Calculated effective electron mass, effective hole mass and band gap of crystals that contain cadmium

This table gives calculated values of the effective electron mass, effective hole mass and band gap for 8 crystals that contain cadmium. The calculations were carried out with r2SCAN+rVV10 in VASP. The crystal structures were relaxed beforehand with a different method, r2SCAN. The mean atomic mass needs no calculation, since it is determined by the formula of each crystal.

| crystal | structure | electron mass (mₑ) | mean atomic mass (u) | hole mass (mₑ) | band gap (eV) |
|---|---|---|---|---|---|
| Cd2Sn2AsP3 | C2 | 0.049 | 78.8 | 0.119 | 0.540 |
| Cd2GeSnAsP3 | P1 | 0.063 | 73.0 | 0.143 | 0.729 |
| Cd2Ge2AsP3 | C2 | 0.076 | 67.2 | 0.153 | 0.919 |
| Y2CdSe4 | spinel | 0.198 | 86.6 | 0.414 | 1.061 |
| Mg2Zn5CdO8 | P1 | 0.232 | 38.5 | 0.786 | 1.484 |
| CaY4CdSe8 | F-43m | 0.312 | 81.4 | 0.566 | 1.727 |
| CdZnS2 | Ima2 | 0.169 | 60.5 | 0.408 | 1.849 |
| MgCdSiGeO6 | R3 | 0.322 | 33.3 | 1.989 | 3.808 |

In this set, MgCdSiGeO6 stands at the top in effective hole mass, with 1.989 mₑ, and Cd2Sn2AsP3 at the bottom, with 0.119 mₑ. A larger effective electron mass usually goes together with a larger effective hole mass in this table. Not every pair follows this rule. With 0.312 mₑ against 0.232 mₑ, CaY4CdSe8 has a larger effective electron mass than Mg2Zn5CdO8, but its effective hole mass is smaller: 0.566 mₑ compared with 0.786 mₑ. The mean effective hole mass is 0.138 mₑ among the 3 crystals that contain phosphorus and 0.833 mₑ among those that do not.